**Crystals of two elements: volume per atom and density**

Calculations with PBE+D4 in the unnamed plane-wave code gave the volume per atom and density of 10 crystals of two elements, which are collected in this table. No calculation was needed for the mean atomic mass, which followed from the formula.

| crystal | mean atomic mass (u) | volume per atom (Å³) | density (g/cm³) |
|---|---|---|---|
| CdF2 (fluorite) | 50.14 | 13.4 | 6.2 |
| YSb (rock salt) | 105.33 | 28.9 | 6.1 |
| PtGe2 (Pnnm) | 113.45 | 17.6 | 10.7 |
| MoP (WC type) | 63.46 | 14.1 | 7.5 |
| Al2Pt (antifluorite) | 83.01 | 17.0 | 8.1 |
| NaH (rock salt) | 12.00 | 13.8 | 1.4 |
| BeSe (zinc blende) | 43.99 | 16.8 | 4.3 |
| WSe2 (P6_3/mmc) | 113.93 | 20.3 | 9.3 |
| ZrN (rock salt) | 52.62 | 11.9 | 7.3 |
| BeTe (zinc blende) | 68.31 | 21.9 | 5.2 |

Crystals with a higher mean atomic mass mostly had a larger volume per atom as well. The tendency did not hold for PtGe2 and BeTe. PtGe2 had a mean atomic mass of 113.45 u and a volume per atom of 17.6 Å³, while BeTe had 68.31 u and 21.9 Å³, so the higher mean atomic mass came with the smaller volume per atom. No crystal in the table had a volume per atom above that of YSb, which was 28.9 Å³, or below that of ZrN, which was 11.9 Å³.